Using the unnamed code with PBEsol, the volume per atom and basal-plane Drude plasma energy were calculated for each of 9 crystals that contain aluminium, and the table records the results.

```
crystal   structure  volume per atom (Å³)  basal-plane Drude plasma energy (eV)
CaAl2Ge2      P-3m1                  21.1                                 2.242
AlAg       I4_1/amd                  16.2                                 8.282
TiAlAgRu      I-4m2                  14.8                                 4.544
Al3NiRu2     P4/mmm                  12.8                                 5.829
Al2CuPt3     P4/mmm                  13.9                                 7.512
TaAl3        I4/mmm                  15.6                                 1.931
V2AlC           R3m                  11.7                                 4.719
Al3Os2       I4/mmm                  13.6                                 5.097
Al2CuPt      P4/mmm                  13.7                                 7.169
```

Knowing the basal-plane Drude plasma energy of a crystal in this set did not tell us much about its volume per atom. In this set, the volume per atom ranged from 11.7 Å³ for V2AlC to 21.1 Å³ for CaAl2Ge2.